Using PBE in Quantum ESPRESSO, we obtain the band gap and formation energy of 10 crystals of space group Pm that contain nitrogen. The table below lists the results.

| crystal | band gap (eV) | formation energy (eV/atom) |
|---|---|---|
| AlIn5Sb3N3 | 0.0 | 0.09 |
| Ta4W2CN5 | 0.0 | -0.79 |
| Ti2Ta2CN | 0.0 | -0.90 |
| AlGa2BiN4 | 0.0 | -0.19 |
| Hf2CN | 0.0 | -1.42 |
| Ti2V2CN | 0.0 | -0.88 |
| Ti2Nb2CN | 0.0 | -0.89 |
| Al2InN3 | 1.6 | -0.81 |
| Al4GaInN6 | 2.0 | -0.92 |
| K2PH4N | 2.1 | -0.31 |

In this table, the formation energy does not follow the band gap in any clear way. The formation energy ranges from -1.42 eV/atom for Hf2CN to 0.09 eV/atom for AlIn5Sb3N3. The formation energy decreases steadily along Ti2V2CN -0.88 eV/atom, Ti2Nb2CN -0.89 eV/atom, Ti2Ta2CN -0.90 eV/atom, where one element moves down its group of the periodic table. For the crystals that contain carbon, 5 in number, the mean formation energy is -0.98 eV/atom, while the remaining crystals average -0.43 eV/atom.